The table below lists the estimated Vickers hardness and Debye temperature of 8 crystals that contain aluminium. All values were calculated with r2SCAN+D3(BJ) in the unnamed code.

```
crystal,estimated Vickers hardness (GPa),elastic Debye temperature (K)
Al4AsP3 (Cm),7.56,513.7
Al3In3SbAs3P2 (P31m),5.30,313.6
Al3Ga2InN6 (P31m),16.34,678.7
Al3Ga2InP6 (P31m),7.41,453.6
AlGaInN3 (Cc),14.62,590.3
AlGa2N3 (Cmc2_1),18.16,711.7
Al2AsP (R3m),7.31,471.1
Al3Ga2InAs6 (P31m),6.34,347.8
```

As a rule, crystals with a higher estimated Vickers hardness are seen to have a higher Debye temperature as well, although there are exceptions. Not all crystals follow the trend, as Al3Ga2InP6 and Al2AsP show. The estimated Vickers hardness is higher for Al3Ga2InP6 (7.41 GPa versus 7.31 GPa), but the Debye temperature of Al3Ga2InP6, 453.6 K, is lower than that of Al2AsP, 471.1 K.